The table lists the mean nearest-neighbour distance, minimum direct gap, electron affinity and surface energy of 6 films that contain titanium. All values were calculated with LDA in CP2K.

```
crystal,crystal structure,film,mean nearest-neighbour distance (Å),minimum direct gap (eV),electron affinity (eV),surface energy (J/m²)
TiSiO4(100),Cmmm,9.4 Å,1.766,0.631,7.19,1.219
TiSnS4(110),Imma,10.0 Å,2.357,0.763,5.47,0.446
KLaTi2O6(100),I-42m,8.2 Å,1.980,2.338,4.17,1.283
TiSnO4(010),Cmmm,6.7 Å,1.921,2.445,5.38,0.822
ZrTiO4(001),P2/c,5.2 Å,1.895,2.928,3.42,1.287
TiO2(100),Pbcn,4.5 Å,1.777,3.113,5.08,1.568
```

In most pairs of crystals, the one with the higher surface energy also has the larger minimum direct gap. Not every crystal fits. TiSiO4(100) has the higher surface energy (1.219 J/m², against 0.446 J/m² for TiSnS4(110)) but the smaller minimum direct gap (0.631 eV, against 0.763 eV). At one end of the minimum direct gap column stands TiO2(100) with 3.113 eV. At the other end stands TiSiO4(100) with 0.631 eV.